For 10 crystals that contain tin, the band gaps were calculated with PW91 using GPAW 26.7.0. The results are collected in the following table. All calculations start from geometries relaxed with PBEsol. The column for mean atomic mass requires no calculation of the kind described above. It is determined by the formula.

```
crystal,structure,band gap (eV),mean atomic mass (u)
SiGeSn2O8,Immm,1.5,38.84
GeSnO4,I-4m2,1.3,42.56
GeSn3O8,P-4m2,0.8,46.40
HfSiSn2O8,P2/m,2.2,47.67
ZnCdSnO4,Pmma,0.6,51.50
Rb2SnCl6,Fm-3m,2.4,55.82
Si5Ge2Sn3,Cm,0.0,64.18
Ni4Cu5Sn3,P3m1,0.0,75.72
Zr2Sn2Te3SeS4,Cm,0.0,84.16
RhSn,P6/mmm,0.0,110.81
```

The band gap and the mean atomic mass tend to move in opposite directions: where the band gap is larger, the mean atomic mass is mostly lower. Comparing Rb2SnCl6 with GeSnO4 gives a counterexample. The band gap is larger for Rb2SnCl6 (2.4 eV against 1.3 eV), while the mean atomic mass is higher (55.82 u against 42.56 u). The mean band gap is 1.3 eV among the 5 crystals that contain oxygen and 0.5 eV among those that do not.